Calculated band gaps of crystals that contain phosphorus

Calculated values of the band gaps for 8 crystals that contain phosphorus are summarized below. The calculations used LDA as implemented in FLEUR MaX-R8.1. The calculations start from structures that had been relaxed with PBEsol. Unlike the other columns, the mean atomic mass is fixed by the formula and was not calculated.

| crystal | structure | mean atomic mass (u) | band gap (eV) |
|---|---|---|---|
| Co2AsP | P-6m2 | 55.94 | 0.000 |
| In6As4PN | Pmm2 | 86.13 | 0.000 |
| Ga3Sb2P | Imm2 | 80.61 | 0.000 |
| BaInP | P6_3/mmc | 94.37 | 0.000 |
| La4MgP4O | P-43m | 71.98 | 0.153 |
| Ga4SbAsP2 | Pmm2 | 67.19 | 0.255 |
| Al2PN | Cm | 24.74 | 0.333 |
| MgSiP2 | I-42d | 28.58 | 1.146 |

As a rule, though not without exceptions, the crystals with the larger band gaps show the lower mean atomic masses. An example that departs from the trend is La4MgP4O. Its band gap of 0.153 eV lies above the 0.000 eV of Co2AsP, yet its mean atomic mass is higher: 71.98 u against 55.94 u.